We calculated the density and volume per atom of 15 crystals of space group Cmcm with PET-MAD-S 1.6+D3(BJ) in UPET 0.3.1, and the table collects the results. The mean atomic mass needs no calculation beyond the formula itself.

```
crystal    density (g/cm³)  volume per atom (Å³)  mean atomic mass (u)
LiC2N3                 1.8                 11.12                 12.16
MgCl2                  2.1                 25.29                 31.74
RbBF4                  2.7                 17.47                 28.71
KCuO2                  3.3                 16.98                 33.66
K2AgP                  3.3                 27.15                 54.26
RbHO                   3.5                 16.21                 34.16
AgC2N3                 3.5                 13.59                 28.99
Al2SiO5                3.7                  9.14                 20.26
K2AuP                  4.7                 26.86                 76.53
MgGeO3                 5.3                  9.02                 28.99
KAuO2                  6.0                 18.57                 67.02
ZrTe5                  6.1                 33.29                121.54
Ta2NiS5                6.1                 19.63                 72.61
CuBiSeCl2              6.3                 22.42                 84.48
SrHfO3                 7.7                 13.55                 62.82
```

Comparing any two crystals, the one with the larger volume per atom usually has the higher mean atomic mass too. MgCl2 and SrHfO3 go against this tendency: MgCl2 has the larger volume per atom (25.29 Å³ against 13.55 Å³), yet its mean atomic mass, 31.74 u, is lower than that of SrHfO3, 62.82 u. K2AgP and Ta2NiS5 also do not follow the rule. Judged by volume per atom, K2AgP ranks above Ta2NiS5 (27.15 Å³ against 19.63 Å³), whereas its mean atomic mass is lower than that of Ta2NiS5, at 54.26 u compared with 72.61 u. Of the crystals listed, 6 contain oxygen. Their mean volume per atom is 13.91 Å³, compared with 21.87 Å³ for the others. Among these crystals, MgGeO3 has the smallest volume per atom, 9.02 Å³, while that of ZrTe5 is largest, 33.29 Å³.